### The density, lattice parameter a and Fermi velocity of crystals with the fcc structure

For this report, the density, lattice parameter a and Fermi velocity of 12 crystals with the fcc structure were calculated with SCAN using GPAW, and the results are collected in the following table.

| crystal | density (g/cm³) | a (Å) | mean Fermi velocity (×10⁵ m/s) |
|---|---|---|---|
| Ru | 12.5 | 3.7751 | 7.1 |
| Y | 4.5 | 5.0801 | 3.4 |
| Co | 9.0 | 3.5104 | 5.5 |
| Ag | 10.5 | 4.0914 | 14.7 |
| Ti | 4.6 | 4.1022 | 3.5 |
| Pd | 11.9 | 3.9035 | 2.9 |
| Tl | 11.6 | 4.8895 | 10.8 |
| Ir | 23.1 | 3.8075 | 8.7 |
| Li | 0.6 | 4.3707 | 8.5 |
| Hf | 13.6 | 4.4294 | 4.8 |
| In | 7.4 | 4.6989 | 15.1 |
| Ni | 9.3 | 3.4700 | 3.8 |

For these crystals, the Fermi velocity and the lattice parameter a vary without any clear connection to each other. The two ends of the range of Fermi velocity are In, with the highest Fermi velocity of 15.1 ×10⁵ m/s, and Pd, with the lowest Fermi velocity of 2.9 ×10⁵ m/s.